### Crystals of three elements, calculated mean nearest-neighbour distance, elastic constant C44 and formation energy

For 15 crystals of three elements, the mean nearest-neighbour distance, elastic constant C44 and formation energy were computed at the MACE-MPA-0 level in MACE 0.3.16 and are listed here.

| crystal | mean nearest-neighbour distance (Å) | C44 (GPa) | formation energy (eV/atom) |
|---|---|---|---|
| Ni3AgBi (P-6m2) | 2.519 | 13.18 | 0.3100 |
| Pt4TeS7 (R3m) | 2.416 | 21.06 | -0.3414 |
| In6P5N (P31m) | 2.417 | 24.46 | -0.1456 |
| Zn5SeS4 (R3m) | 2.367 | 26.00 | -0.7898 |
| Ca3ZnO4 (P-43m) | 2.148 | 33.48 | -2.5461 |
| Li6MgO4 (P6_3mc) | 1.925 | 36.19 | -1.9475 |
| AlGa4P5 (R3m) | 2.381 | 36.95 | -0.4706 |
| Ni4SiGe3 (R3) | 2.408 | 38.61 | -0.2459 |
| TiFeP (half-Heusler) | 2.375 | 44.08 | -0.6577 |
| Be4CdAu3 (R3) | 2.464 | 50.66 | -0.0218 |
| Al2Ni7Si2 (P-6m2) | 2.350 | 56.68 | -0.4662 |
| Ti4NiCu5 (P4/mmm) | 2.593 | 67.49 | -0.0426 |
| AlCo2Ag (P4/mmm) | 2.642 | 109.91 | 0.0691 |
| Ir3RuO8 (R-3) | 2.025 | 116.97 | -0.9039 |
| Hf3C2N (I4/mmm) | 2.281 | 194.17 | -1.3484 |

Across the table, the elastic constant C44 gave no clear indication of the mean nearest-neighbour distance. Of the crystals in the table, Hf3C2N had the highest elastic constant C44 (194.17 GPa) and Ni3AgBi the lowest elastic constant C44 (13.18 GPa).